# Table of crystals of space group P6_3mc with their density and volume per atom

For 14 crystals of space group P6_3mc, the table gives density and volume per atom. Everything in it was computed with CHGNet 0.3.0 in the chgnet package. The mean atomic mass is taken from the formula, not from any of the calculations.

<table>
<tr><th>crystal</th><th>density (g/cm³)</th><th>volume per atom (Å³)</th><th>mean atomic mass (u)</th></tr>
<tr><td>ZnSe</td><td>5.06</td><td>23.692</td><td>72</td></tr>
<tr><td>MgZnSe2</td><td>4.04</td><td>25.455</td><td>62</td></tr>
<tr><td>HfC</td><td>10.98</td><td>14.404</td><td>95</td></tr>
<tr><td>HfSiC2</td><td>7.52</td><td>12.729</td><td>58</td></tr>
<tr><td>MgS</td><td>2.03</td><td>23.074</td><td>28</td></tr>
<tr><td>WSiC2</td><td>8.49</td><td>11.534</td><td>59</td></tr>
<tr><td>ZnS</td><td>4.00</td><td>20.236</td><td>49</td></tr>
<tr><td>HgS</td><td>7.15</td><td>26.997</td><td>116</td></tr>
<tr><td>CdS</td><td>4.58</td><td>26.204</td><td>72</td></tr>
<tr><td>TiC</td><td>4.14</td><td>12.008</td><td>30</td></tr>
<tr><td>SiC</td><td>3.17</td><td>10.499</td><td>20</td></tr>
<tr><td>MgZn2O3</td><td>4.55</td><td>12.346</td><td>34</td></tr>
<tr><td>Ti3VO8</td><td>3.87</td><td>11.518</td><td>27</td></tr>
<tr><td>SiSn</td><td>4.39</td><td>27.777</td><td>73</td></tr>
</table>

Of all the crystals listed, SiSn has the largest volume per atom and SiC the smallest volume per atom: 27.777 Å³ and 10.499 Å³, respectively. Crystals with a higher mean atomic mass mostly have a larger volume per atom as well, though not in every case.

One exception is WSiC2 compared with MgS: the mean atomic mass of WSiC2 is higher (59 u against 28 u), but its volume per atom is smaller, at 11.534 Å³ against 23.074 Å³. Going down the group in ZnS 20.236 Å³, CdS 26.204 Å³, HgS 26.997 Å³, the volume per atom rises with each step.